## Single layers that contain tellurium: electron affinity, ionisation energy, mean nearest-neighbour distance and band gap

This table holds electron affinity, ionisation energy, mean nearest-neighbour distance and band gap for 6 single layers that contain tellurium, each obtained from PBE calculations run in CP2K 2026.2.

| crystal | electron affinity (eV) | ionisation energy (eV) | mean nearest-neighbour distance (Å) | band gap (eV) |
|---|---|---|---|---|
| HfTe2 | 4.39 | 4.503 | 2.9030 | 0.0 |
| W3Te2Se4 | 3.48 | 4.830 | 2.5977 | 1.3 |
| W3Te2S4 | 3.52 | 4.999 | 2.4907 | 1.5 |
| AsTeCl | 4.28 | 5.904 | 2.3984 | 1.6 |
| Ge4TeSe3 | 3.64 | 4.660 | 2.5941 | 1.0 |
| GeSnSb4Te6Se2 | 4.51 | 5.072 | 2.9492 | 0.6 |

The band gap ranges from 0.0 eV for HfTe2 to 1.6 eV for AsTeCl. Where the band gap is larger, the mean nearest-neighbour distance is usually smaller. Counterexample: W3Te2Se4, band gap 1.3 eV, mean nearest-neighbour distance 2.5977 Å, against Ge4TeSe3, band gap 1.0 eV, mean nearest-neighbour distance 2.5941 Å. The band gap is larger for W3Te2Se4, the mean nearest-neighbour distance larger.